For each of 8 crystals of three elements, the following table gives the elastic constant C11, estimated Vickers hardness and Poisson's ratio as calculated with PET-OMAD-S in UPET 0.3.1.

```
crystal           C11 (GPa)  estimated Vickers hardness (GPa)  Poisson's ratio
Si3Ge3N8 (R-3m)       585.1                                31            0.193
Ga4SbAs3 (P3m1)       103.8                                 5            0.263
Al3Sb2As (I-4m2)       99.9                                 5            0.267
Al2AsP (R3m)          136.6                                 6            0.283
GaInSb2 (I-42d)        63.7                                 3            0.289
In2SbAs (R3m)          77.5                                 3            0.290
AlIn2P3 (P3m1)        120.8                                 5            0.296
In4Sb3P (P-43m)        64.4                                 3            0.317
```

With 0.317, In4Sb3P shows the highest Poisson's ratio in the table, while the lowest Poisson's ratio, 0.193, belongs to Si3Ge3N8. There is a general tendency for the estimated Vickers hardness to be lower where the Poisson's ratio is higher.

One deviation concerns Al2AsP and Ga4SbAs3, where the Poisson's ratio is higher for Al2AsP (0.283, compared with 0.263 for Ga4SbAs3) but the estimated Vickers hardness of Al2AsP (6 GPa) is higher than that of Ga4SbAs3 (5 GPa). AlIn2P3 and GaInSb2 provide a further exception: with 0.296, the Poisson's ratio of AlIn2P3 is higher than the 0.289 of GaInSb2, while the estimated Vickers hardness of AlIn2P3, at 5 GPa, is higher than that of GaInSb2 (3 GPa). On average, crystals that contain indium (4 of them) show a Poisson's ratio of 0.298, and the others one of 0.252.